Crystals that contain gold: density and volume per atom

Below you'll find density and volume per atom for 16 crystals that contain gold. These are calculated values (MACE-MPA-0, run in MACE). The mean atomic mass column comes straight from the formula, not from the calculations.

<table>
<tr><th>crystal</th><th>density (g/cm³)</th><th>mean atomic mass (u)</th><th>volume per atom (Å³)</th></tr>
<tr><td>CaAu2O4 (I4_1/a)</td><td>8.699</td><td>71</td><td>13.58</td></tr>
<tr><td>Co2AuSn (P4/mmm)</td><td>12.229</td><td>108</td><td>14.72</td></tr>
<tr><td>Fe2CuAuAs2 (P-4m2)</td><td>9.589</td><td>87</td><td>15.07</td></tr>
<tr><td>AuAsO2 (R-3m)</td><td>8.343</td><td>76</td><td>15.12</td></tr>
<tr><td>Mg2NiAu (P4/mmm)</td><td>7.806</td><td>76</td><td>16.18</td></tr>
<tr><td>Cu2Ag3Au3 (P-4m2)</td><td>13.008</td><td>130</td><td>16.62</td></tr>
<tr><td>Ni3Au3Sn2 (R-3m)</td><td>12.377</td><td>126</td><td>16.84</td></tr>
<tr><td>AlAu2 (I4/mmm)</td><td>13.759</td><td>140</td><td>16.93</td></tr>
<tr><td>TiAu (CsCl type)</td><td>11.626</td><td>122</td><td>17.48</td></tr>
<tr><td>AgAu (P4/nmm)</td><td>13.883</td><td>152</td><td>18.23</td></tr>
<tr><td>Ga3Au (Amm2)</td><td>8.944</td><td>102</td><td>18.85</td></tr>
<tr><td>CuAu2Ge3 (P-3m1)</td><td>9.911</td><td>113</td><td>18.86</td></tr>
<tr><td>InAgAu2 (F-43m)</td><td>13.480</td><td>154</td><td>18.99</td></tr>
<tr><td>Zr2InAu2 (P4/mbm)</td><td>10.886</td><td>138</td><td>21.09</td></tr>
<tr><td>In2Au (antifluorite)</td><td>9.441</td><td>142</td><td>25.01</td></tr>
<tr><td>Ca2Au2Pb (P4/mbm)</td><td>8.809</td><td>136</td><td>25.68</td></tr>
</table>

There is a general tendency for the mean atomic mass to be higher where the volume per atom is larger, with some exceptions. Ga3Au doesn't fit that tendency. Its volume per atom is larger than that of Cu2Ag3Au3 (18.85 Å³ against 16.62 Å³), yet its mean atomic mass is lower (102 u against 130 u). Taking the 3 crystals that contain indium as one group, their mean volume per atom is 21.70 Å³, while the other crystals average 17.24 Å³. With 18.85 Å³ and 18.99 Å³, Ga3Au and InAgAu2 are almost level in volume per atom. Their mean atomic mass is another matter: 102 u against 154 u. At the top end for volume per atom is Ca2Au2Pb with 25.68 Å³. At the bottom is CaAu2O4 with 13.58 Å³.